We calculated the band gap and effective hole mass of 6 crystals that contain germanium with optB88-vdW, using VASP 6.6.1, and list them in the following table. The structures had been relaxed with rev-vdW-DF2 before these calculations. The listed mean atomic mass derives from composition alone, not from the calculations.

| crystal | structure | mean atomic mass (u) | band gap (eV) | hole mass (mₑ) |
|---|---|---|---|---|
| GePbI2Br2 | R-3m | 115.57 | 1.3 | 1.303 |
| GePbI2Cl2 | R-3m | 100.75 | 1.2 | 1.593 |
| GeSnPb2S4 | Pm | 91.75 | 0.8 | 0.573 |
| Ge8Se7S | Cm | 72.87 | 0.8 | 0.379 |
| GeBi3SbS7 | P3m1 | 87.15 | 0.6 | 0.431 |
| GeBi3SbTe7 | P3m1 | 142.88 | 0.3 | 0.068 |

Of all entries, GePbI2Br2 has the largest band gap, at 1.3 eV, and GeBi3SbTe7 the smallest band gap, at 0.3 eV. A larger band gap mostly goes with a larger effective hole mass, though not in every case. The trend does not hold for GePbI2Br2 and GePbI2Cl2, among others: GePbI2Br2 has the larger band gap of the two (1.3 eV against 1.2 eV) but a smaller effective hole mass (1.303 mₑ against 1.593 mₑ). For the 3 crystals that contain lead, the mean band gap comes to 1.1 eV. The other crystals average 0.6 eV.